Calculated gap between filled and empty levels and maximum atomic spin moment of point defects in crystals that contain hafnium

Each row of the table corresponds to one of 7 point defects in crystals that contain hafnium and gives its gap between filled and empty levels and maximum atomic spin moment. The values were calculated with r2SCAN using GPAW 26.7.0.

```
crystal	crystal structure	defect	gap between filled and empty levels (eV)	max. spin moment of an atom (μB)
ZrHfO4	P-4m2	Hf vacancy, cell of 23 atoms	1.016	0.492
HfO2	I4_1/amd	Hf vacancy, cell of 29 atoms	1.007	0.453
HfWO5	Cc	Nb-doped, cell of 28 atoms	0.706	0.436
ZrHfTiGeO8	I-4	Cu interstitial, cell of 25 atoms	0.228	0.712
Hf3SnO8	Immm	Al-doped, cell of 24 atoms	0.000	0.126
HfSn3O8	Pmmm	Sn vacancy (site 3 of 3), cell of 23 atoms	0.000	0.372
ZrHf2TiO8	I-4	Sc-doped, cell of 24 atoms	0.000	0.143
```

Across the table, crystals with a larger gap between filled and empty levels tend to have a larger maximum atomic spin moment as well, although the trend is not strict. An example that runs the other way is the Hf vacancy in HfO2, whose gap between filled and empty levels of 1.007 eV is larger than the 0.228 eV of the Cu interstitial in ZrHfTiGeO8, while its maximum atomic spin moment, 0.453 μB, is smaller than the 0.712 μB found for the Cu interstitial in ZrHfTiGeO8.